Computed data for crystals that contain lanthanum: maximum zone-centre phonon frequency without LO shift and mean nearest-neighbour distance

We calculated the maximum zone-centre phonon frequency without LO shift and mean nearest-neighbour distance of 7 crystals that contain lanthanum with MACE-MPA-0 in MACE. The table collects the results.

| crystal | structure | max. phonon at Γ, no LO shift (cm⁻¹) | mean nearest-neighbour distance (Å) |
|---|---|---|---|
| CaLa2HfZn4 | R-3m | 152.53 | 3.0235 |
| LiLaCu4Ge4 | P4mm | 219.75 | 2.5735 |
| LaTiSe2N | I2_12_12_1 | 626.86 | 2.3973 |
| LaScO3 | C2/c | 661.71 | 2.1551 |
| NaLaZr2O6 | Cm | 774.66 | 2.1381 |
| NaLaTi2O6 | P4/mmm | 780.58 | 2.1001 |
| NaLaTi2O6 | I-42m | 806.59 | 2.0789 |

Without exception, the sequence in mean nearest-neighbour distance runs opposite to the sequence in maximum zone-centre phonon frequency without LO shift. In the table, the highest maximum zone-centre phonon frequency without LO shift belongs to NaLaTi2O6 (I-42m) (806.59 cm⁻¹) and the lowest maximum zone-centre phonon frequency without LO shift to CaLa2HfZn4 (152.53 cm⁻¹).